Calculated density of states near the Fermi level and distance to the site's neighbours for point defects in crystals that contain tin

The density of states near the Fermi level and distance to the site's neighbours in the following table were computed in VASP with r2SCAN+D3(BJ), for 9 point defects in crystals that contain tin.

\begin{tabular}{lrrrr}
\hline
crystal & crystal structure & defect & DOS within 0.4 eV of the Fermi level (states/eV per atom) & mean distance to neighbours (Å) \\
\hline
ZrSnTe4 & P-3m1 & In-doped, cell of 24 atoms & 0.33 & 2.94 \\
TaSn2SeS5 & P3m1 & I-doped, cell of 36 atoms & 0.19 & 2.95 \\
TiSnSe4 & P2/m & Bi-doped, cell of 24 atoms & 0.25 & 2.86 \\
Sn2Te2SeS & P3m1 & 25\% Bi & 0.33 & 2.91 \\
SnO & P4/nmm & 12.5\% In & 0.10 & 2.31 \\
Pt2SnSe6 & P-3m1 & 12.5\% In & 0.15 & 2.71 \\
GeSn & P-3m1 & 25\% P & 0.18 & 2.53 \\
TiSn2Se3S3 & P3m1 & 12.5\% Bi & 0.14 & 2.74 \\
PtSnSe4 & P2/m & In-doped, cell of 24 atoms & 0.25 & 2.73 \\
\hline
\end{tabular}

On the whole, the density of states near the Fermi level tends to be higher where the distance to the site's neighbours is larger. This does not hold for I-doped TaSn2SeS5 and Sn2Te2SeS with 25% Bi. Although I-doped TaSn2SeS5 has a larger distance to the site's neighbours, 2.95 Å against 2.91 Å, its density of states near the Fermi level of 0.19 states/eV per atom is lower than the 0.33 states/eV per atom of Sn2Te2SeS with 25% Bi. Compare Pt2SnSe6 with 12.5% In and In-doped PtSnSe4. Their distances to the site's neighbours are 2.71 Å and 2.73 Å, nearly equal, but their densities of states near the Fermi level are 0.15 states/eV per atom and 0.25 states/eV per atom. If you separate the 6 crystals that contain selenium from the others, the mean distance to the site's neighbours comes to 2.82 Å for them and 2.59 Å for the rest.